The table below lists the density of states near the Fermi level and defect formation energy of 6 indium vacancies, all calculated with LDA in SIESTA 5.4.2.

| crystal | crystal structure | defect | DOS within 0.4 eV of the Fermi level (states/eV per atom) | defect formation energy (eV) |
|---|---|---|---|---|
| InBP2 | R3m | In vacancy, cell of 27 atoms | 0.168 | −0.50 |
| KIn9Ni2 | P6/mmm | In vacancy (next to 8 In and 2 Ni), cell of 23 atoms | 0.331 | 0.65 |
| AlIn2SbP2 | P-3m1 | In vacancy, cell of 23 atoms | 0.393 | 0.86 |
| LiInO | P4/mmm | In vacancy, cell of 23 atoms | 0.203 | 1.37 |
| In2Au2BiSb | P-4m2 | In vacancy (site 2 of 2), cell of 23 atoms | 0.411 | 1.42 |
| Ti4AlInC2 | P-6m2 | In vacancy, cell of 31 atoms | 0.480 | 2.59 |

At the upper end of the range of density of states near the Fermi level lies the In vacancy in Ti4AlInC2 with 0.480 states/eV per atom, and at the lower end the In vacancy in InBP2 with 0.168 states/eV per atom. There is a general tendency for the defect formation energy to be higher where the density of states near the Fermi level is higher. Compared with the In vacancy in LiInO, the In vacancy in KIn9Ni2 has a higher density of states near the Fermi level (0.331 states/eV per atom vs. 0.203 states/eV per atom) and still a lower defect formation energy (0.65 eV vs. 1.37 eV), contrary to the trend.